Minimum direct gap, lattice parameter c, volume per atom and density in a set of crystals of space group R-3 that contain oxygen

Here we look at 8 crystals of space group R-3 that contain oxygen. Their minimum direct gap, lattice parameter c, volume per atom and density were calculated with revTPSS in VASP and are given in the table.

| crystal | minimum direct gap (eV) | c (Å) | volume per atom (Å³) | density (g/cm³) |
|---|---|---|---|---|
| LiNbO3 | 3.823 | 14.3235 | 11.4 | 4.3 |
| Li2TaVO6 | 1.560 | 13.5653 | 10.0 | 5.7 |
| Li2TaNbO6 | 2.841 | 13.8554 | 10.8 | 5.9 |
| Li2TaAsO6 | 3.329 | 13.3338 | 9.7 | 6.2 |
| Li2TaSbO6 | 3.532 | 13.7078 | 10.6 | 6.4 |
| LiBiO3 | 1.490 | 14.5302 | 12.6 | 6.9 |
| LiTaO3 | 4.526 | 14.2964 | 11.3 | 7.0 |
| Ba2TaBiO6 | 2.557 | 14.7608 | 15.9 | 7.9 |

Sorted by volume per atom, the crystals stand in exactly the same order as sorted by lattice parameter c, without exception. Ba2TaBiO6 has the largest volume per atom here, 15.9 Å³, while Li2TaAsO6 has the smallest volume per atom, 9.7 Å³.